Computed density and band gap of crystals that contain magnesium

Below are PBE values of density and band gap for 8 crystals that contain magnesium, obtained with VASP 6.6.1.

\begin{tabular}{lrr}
\hline
crystal & density (g/cm³) & band gap (eV) \\
\hline
Mg2Zn3CdSe5S (P3m1) & 4.325 & 1.10 \\
MgZn3O4 (R3m) & 4.785 & 1.03 \\
MgCd2CuO4 (Amm2) & 5.551 & 0.00 \\
MgZnW2O8 (P2) & 7.124 & 3.06 \\
LiMg2In2Pd3 (P-4m2) & 7.276 & 0.00 \\
MgTe (NiAs type) & 4.732 & 0.81 \\
MgIn2SbP (P6\_3mc) & 5.015 & 0.00 \\
MgCdMo2O8 (P2) & 5.210 & 2.39 \\
\hline
\end{tabular}

A mean band gap of 1.62 eV holds for the 4 crystals that contain oxygen, compared with 0.48 eV for the others. Sorting by band gap reveals no consistent pattern in the density.